# Films that contain oxygen and their minimum direct gap, ionisation energy and electron affinity

For 8 films that contain oxygen, minimum direct gap, ionisation energy and electron affinity were calculated with VASP 6.6.1 at the LDA level, and the results are collected below. Before these calculations, all structures were relaxed with PBE.

| crystal | crystal structure | film | minimum direct gap (eV) | ionisation energy (eV) | electron affinity (eV) |
|---|---|---|---|---|---|
| CO2(100) | P4_12_12 | 6.1 Å | 4.9 | 9.68 | 4.8 |
| SiO2(001) | P4_12_12 | 5.3 Å | 3.3 | 8.25 | 5.0 |
| HfSiO4(110) | F-43m | 5.9 Å | 4.4 | 8.03 | 3.6 |
| NbVO5(010) | Cm | 5.6 Å | 2.1 | 7.49 | 5.5 |
| LaNbO4(001) | I4_1/a | 11.7 Å | 3.9 | 7.22 | 3.4 |
| AlGaO3(0001) | R-3 | 13.4 Å | 3.5 | 6.94 | 3.5 |
| ZrO2(100) | P4_2/nmc | 9.1 Å | 3.0 | 5.44 | 2.6 |
| Cu2O(111) | Pn-3m | 7.5 Å | 0.5 | 5.27 | 4.7 |

Looking across the table, ionisation energy and minimum direct gap tend to rise together, although the trend is not strict. Against this trend, SiO2(001) has a higher ionisation energy than LaNbO4(001) (8.25 eV and 7.22 eV), but its minimum direct gap of 3.3 eV is smaller than the 3.9 eV of LaNbO4(001). The largest minimum direct gap in the table belongs to CO2(100), at 4.9 eV, and the smallest to Cu2O(111), at 0.5 eV.